The table lists the net spin moments per atom of 12 crystals that contain oxygen, calculated with LDA in SIESTA. The geometries were not optimised in these runs but taken from relaxations performed with PBEsol. The values of mean atomic mass derive from the composition, not from the calculations.

```
crystal                    net moment per atom (μB)  mean atomic mass (u)
CrCoPt2O4 (P-1)                                0.00                 70.64
TaRuO4 (P2_1/c)                                0.00                 57.67
CrAuO2 (C2/m)                                  0.00                 70.24
CaRuO3 (cubic perovskite)                      0.16                 37.83
BaMoP2O8 (C2/m)                                0.17                 35.27
Sr2RuSnO6 (C2/m)                               0.20                 49.10
Sr2NiWO6 (I4/m)                                0.20                 51.38
TiNbV2O8 (Pm)                                  0.21                 30.89
SrCoAsO2 (P4/mmm)                              0.35                 50.69
LiFeAsO4 (Pnma)                                0.57                 28.81
LiMnPO4 (I-4)                                  0.71                 22.41
V2MnGaO6 (R3)                                  0.80                 32.25
```

A higher mean atomic mass is, for the most part, accompanied by a smaller net spin moment per atom. The tendency does not hold for SrCoAsO2 and BaMoP2O8. Although SrCoAsO2 has a higher mean atomic mass (50.69 u, against 35.27 u for BaMoP2O8), its net spin moment per atom of 0.35 μB is larger than the 0.17 μB of BaMoP2O8.